The table lists outward shift of the neighbours and density of states near the Fermi level for 13 gallium vacancies in crystals that contain gallium, calculated with PBE in GPAW.

| crystal | crystal structure | defect | mean outward shift of neighbours (Å) | DOS within 0.4 eV of the Fermi level (states/eV per atom) |
|---|---|---|---|---|
| YGa5Co | P4/mmm | Ga vacancy (12-fold site), cell of 27 atoms | -0.03 | 0.393 |
| CaGa2 | P6_3/mmc | Ga vacancy, cell of 23 atoms | -0.05 | 0.312 |
| Mn2Al2GaGe | P4mm | Ga vacancy, cell of 23 atoms | -0.04 | 0.481 |
| MnGa4 | Im-3m | Ga vacancy, cell of 29 atoms | 0.09 | 0.298 |
| Ga2FeSe4 | P-42m | Ga vacancy, cell of 27 atoms | -0.11 | 0.406 |
| SrGa2H2 | P-3m1 | Ga vacancy, cell of 29 atoms | 0.44 | 0.166 |
| Ga3Ge2 | R-3m | Ga vacancy (next to 6 Ga and 6 Ge), cell of 34 atoms | -0.10 | 0.429 |
| GaAs | NiAs type | Ga vacancy, cell of 35 atoms | 0.01 | 0.516 |
| Ga | Cmce | Ga vacancy, cell of 31 atoms | -0.24 | 0.316 |
| GaRu | CsCl type | Ga vacancy, cell of 31 atoms | 0.01 | 0.954 |
| HfTiGa4 | I-4m2 | Ga vacancy (next to 6 Ga, 4 Hf and 2 Ti), cell of 23 atoms | -0.05 | 0.444 |
| YGa2 | P6/mmm | Ga vacancy, cell of 23 atoms | -0.28 | 0.551 |
| Hf5Ga3 | P6_3/mcm | Ga vacancy, cell of 31 atoms | -0.02 | 0.831 |

This table shows no consistent relation between the outward shift of the neighbours and the density of states near the Fermi level.